For 10 crystals that contain indium, the volume per atom, density and density of states near the Fermi level were calculated with PBE using VASP 6.6.1, and the results are collected in the table. The column for mean atomic mass was filled in from the formulas, not from the calculations. The volumes from PBE were probably slightly larger than measured ones, which made the densities slightly too low.

| crystal | structure | volume per atom (Å³) | mean atomic mass (u) | density (g/cm³) | DOS within 0.2 eV of the Fermi level (states/eV per atom) |
|---|---|---|---|---|---|
| InAu2Sb3 | Imm2 | 28.96 | 145.7 | 8.353 | 0.47 |
| InAuTe2 | P3m1 | 35.02 | 141.7 | 6.722 | 0.23 |
| In3Sb | Pmm2 | 28.02 | 116.6 | 6.908 | 0.50 |
| TaInS2 | P-6m2 | 21.50 | 90.0 | 6.950 | 0.37 |
| Zn3In2 | R-3m | 21.62 | 85.2 | 6.540 | 0.31 |
| InBSbAs | Pmm2 | 23.68 | 80.6 | 5.651 | 0.49 |
| GaInSbN | Cm | 20.76 | 80.1 | 6.404 | 0.34 |
| In3AsPN | P3m1 | 23.78 | 77.4 | 5.404 | 0.13 |
| Li2LuIn | Heusler | 19.42 | 75.9 | 6.490 | 0.22 |
| Li4InCuSn2 | R-3m | 17.82 | 55.4 | 5.167 | 0.33 |

The highest density in the table was found for InAu2Sb3 (8.353 g/cm³), the lowest density for Li4InCuSn2 (5.167 g/cm³). The density and the mean atomic mass mostly rose together: crystals with a higher density generally showed a higher mean atomic mass.

Comparing TaInS2 with InAuTe2 went against the tendency: the density of TaInS2 was higher (6.950 g/cm³ against 6.722 g/cm³), yet its mean atomic mass was lower (90.0 u against 141.7 u). We traced the lower density of InAuTe2 to its volume per atom of 35.02 Å³, against 21.50 Å³ for TaInS2. Its heavier atoms were not enough to offset this.